This table gives calculated values of band gap and effective electron mass for 8 crystals that contain silicon. The calculations were done with PBEsol in VASP 6.6.1. Before these calculations, the crystal structures were relaxed with a different method, PBE. The mean atomic mass in the table is not a result of the calculations. It follows directly from the chemical formula.

| crystal | structure | band gap (eV) | electron mass (mₑ) | mean atomic mass (u) |
|---|---|---|---|---|
| TiSiO4 | Pmn2_1 | 1.60 | 1.2 | 23.3 |
| TiNiSi | half-Heusler | 0.73 | 0.9 | 44.9 |
| Cu2SiO3 | Cmc2_1 | 1.28 | 0.7 | 33.9 |
| Ag2SiO3 | Cmcm | 0.97 | 0.6 | 48.6 |
| Si2CO6 | C222 | 5.67 | 0.5 | 18.2 |
| Y2Si2O7 | C2/m | 4.71 | 0.5 | 31.5 |
| SnSiO4 | F-43m | 2.79 | 0.5 | 35.1 |
| SiGeN2O | P2_1 | 3.58 | 0.4 | 28.9 |

The band gap ranges from 0.73 eV for TiNiSi up to 5.67 eV for Si2CO6. There is a tendency here: the larger the band gap, the lower the mean atomic mass. It does not hold for every pair. Compared with TiSiO4, Y2Si2O7 has the larger band gap (4.71 eV against 1.60 eV), yet its mean atomic mass of 31.5 u is higher than the 23.3 u of TiSiO4.